### Crystals that contain indium: Poisson's ratio, minimum optical phonon frequency and transverse speed of sound

Listed below are 8 crystals that contain indium. For each, the Poisson's ratio, minimum optical phonon frequency and transverse speed of sound were obtained by calculation with PET-OMat-S in UPET 0.3.1.

<table>
<tr><th>crystal</th><th>structure</th><th>Poisson's ratio</th><th>min. optical phonon at Γ (cm⁻¹)</th><th>transverse speed of sound (km/s)</th></tr>
<tr><td>ScAlIn2N4</td><td>R3m</td><td>0.26</td><td>97</td><td>4.021</td></tr>
<tr><td>YSc2In2N5</td><td>C2/m</td><td>0.26</td><td>111</td><td>3.928</td></tr>
<tr><td>YIn5N6</td><td>C2/m</td><td>0.27</td><td>104</td><td>3.363</td></tr>
<tr><td>ZrHfInC</td><td>P-6m2</td><td>0.22</td><td>46</td><td>2.944</td></tr>
<tr><td>NbIn2Ni9</td><td>P4/mmm</td><td>0.31</td><td>86</td><td>2.886</td></tr>
<tr><td>In6AsP5</td><td>P3m1</td><td>0.27</td><td>32</td><td>2.524</td></tr>
<tr><td>In4CoCu7</td><td>P-3m1</td><td>0.42</td><td>24</td><td>1.372</td></tr>
<tr><td>In3CuSn</td><td>Cm</td><td>0.46</td><td>11</td><td>0.721</td></tr>
</table>

With respect to the minimum optical phonon frequency, the extremes are YSc2In2N5 at 111 cm⁻¹ and In3CuSn at 11 cm⁻¹. The transverse speed of sound and the minimum optical phonon frequency tend to rise together across the table. The tendency does not hold for ScAlIn2N4 and YSc2In2N5. With a transverse speed of sound of 4.021 km/s, ScAlIn2N4 exceeds YSc2In2N5 (3.928 km/s), but the minimum optical phonon frequency of ScAlIn2N4, 97 cm⁻¹, is lower than that of YSc2In2N5, 111 cm⁻¹. A mean minimum optical phonon frequency of 104 cm⁻¹ is found for the 3 crystals that contain nitrogen, and one of 40 cm⁻¹ for the rest.